This table gives calculated values of the surface energy and mean nearest-neighbour distance for 9 films with (010) faces that contain silicon, obtained with MACE-MPA-0 in MACE.

| crystal | crystal structure | film | surface energy (J/m²) | mean nearest-neighbour distance (Å) |
|---|---|---|---|---|
| TiSi(010) | Cmmm | 6.2 Å | 1.18 | 2.6105 |
| ZrHfPdPtSi2(010) | Pmc2_1 | 22.6 Å | 1.96 | 2.5689 |
| HfPdSi(010) | Pnma | 9.7 Å | 2.12 | 2.5436 |
| Pd2SiGe(010) | Pmc2_1 | 12.6 Å | 1.37 | 2.4682 |
| TiPdSi2(010) | Pmc2_1 | 14.3 Å | 1.36 | 2.4521 |
| CoNiSiGe(010) | Pmn2_1 | 5.3 Å | 1.63 | 2.3241 |
| CoPtSiGe(010) | Pmc2_1 | 12.1 Å | 1.61 | 2.3092 |
| FeNiSi2(010) | Pmn2_1 | 15.9 Å | 2.42 | 2.2803 |
| SiC(010) | Cm | 7.0 Å | 1.18 | 1.7182 |

Here the mean nearest-neighbour distance and the surface energy do not vary together in any recognizable way. Although the mean nearest-neighbour distance of CoPtSiGe(010) (2.3092 Å) is close to that of FeNiSi2(010) (2.2803 Å), the surface energy of CoPtSiGe(010) is 1.61 J/m², clearly different from the 2.42 J/m² of FeNiSi2(010). No crystal in the table exceeds the mean nearest-neighbour distance of TiSi(010), which is 2.6105 Å, and none falls below that of SiC(010), which is 1.7182 Å.